## Table of ionisation energy, electron affinity and minimum direct gap for films with (11-20) faces

For 12 films with (11-20) faces, the ionisation energy, electron affinity and minimum direct gap listed here were obtained from calculations with HSE06@PBE, carried out in GPAW 26.7.0. These calculations start from structures that had been relaxed with PBEsol.

| crystal | crystal structure | film | ionisation energy (eV) | electron affinity (eV) | minimum direct gap (eV) |
|---|---|---|---|---|---|
| SnPbTeSe(11-20) | R3m | 8.7 Å | 4.80 | 3.6 | 1.2 |
| AlIn2Sb3(11-20) | P3m1 | 9.1 Å | 4.96 | 3.7 | 1.6 |
| Ga2In2Sb3As(11-20) | – | 9 Å, As at the surface | 5.14 | 3.6 | 1.6 |
| Ga3AsP2(11-20) | P3m1 | 5.8 Å | 5.67 | 4.7 | 1.3 |
| AlGa2As2P(11-20) | P3m1 | 4.0 Å | 5.88 | 3.4 | 2.6 |
| MgZnTe2(11-20) | R3m | 6.6 Å | 5.90 | 3.3 | 2.8 |
| Al2AsP(11-20) | R3m | 11.8 Å | 5.92 | 4.2 | 2.2 |
| Si(11-20) | P6_3/mmc | 3.8 Å, H-capped | 6.09 | 2.2 | 3.9 |
| GaInN2(11-20) | P3m1 | 8.4 Å | 6.13 | 4.5 | 1.7 |
| ZnCdHgS3(11-20) | P3m1 | 4.0 Å | 6.58 | 3.7 | 2.9 |
| CdS(11-20) | wurtzite | 4.1 Å | 6.81 | 3.5 | 3.3 |
| YAlO3(11-20) | R-3c | 10.5 Å | 7.83 | 2.0 | 5.8 |

As a rule, the ionisation energy and the minimum direct gap rise together in this table, although individual crystals may depart from this. The tendency does not hold for GaInN2(11-20) and MgZnTe2(11-20). With an ionisation energy of 6.13 eV, GaInN2(11-20) lies above MgZnTe2(11-20) at 5.90 eV, yet the minimum direct gap of GaInN2(11-20) is smaller, with 1.7 eV against 2.8 eV. The values of ionisation energy lie between 4.80 eV, found for SnPbTeSe(11-20), and 7.83 eV, found for YAlO3(11-20).